Computed band gap, lattice parameter c, density and mean nearest-neighbour distance of crystals of space group I-4 that contain selenium

The band gap, lattice parameter c, density and mean nearest-neighbour distance in the following table are calculated values. They were obtained with PBE+D3(BJ) in CP2K 2026.2 for 10 crystals of space group I-4 that contain selenium.

```
crystal,band gap (eV),c (Å),density (g/cm³),mean nearest-neighbour distance (Å)
Li2CdSiSe4,2.443,11.0866,4.123,2.39
GeSnSe4,1.052,10.4576,4.947,2.43
GaCu2BSe4,0.864,10.4723,5.600,2.21
CdAg2SiSe4,0.623,11.3376,5.465,2.43
InCuGeSe4,0.496,10.7826,5.344,2.44
Li2GePbSe4,0.486,12.0862,4.642,2.51
Ag2SnPbSe4,0.459,12.8814,5.817,2.65
CdCu2SiSe4,0.377,11.3033,5.387,2.39
Cu2ZnSnSe4,0.000,11.4121,5.596,2.44
CdAu2SiSe4,0.000,11.5700,6.995,2.43
```

Crystals with a larger band gap tend to have a smaller lattice parameter c. Not every pair fits. Take Ag2SnPbSe4 (band gap 0.459 eV, lattice parameter c 12.8814 Å) and Cu2ZnSnSe4 (band gap 0.000 eV, lattice parameter c 11.4121 Å): Ag2SnPbSe4 has the larger band gap, yet its lattice parameter c is larger. The series CdCu2SiSe4 0.377 eV, CdAg2SiSe4 0.623 eV, CdAu2SiSe4 0.000 eV replaces one element by the next one down its group, yet the band gap goes up at some steps and down at others.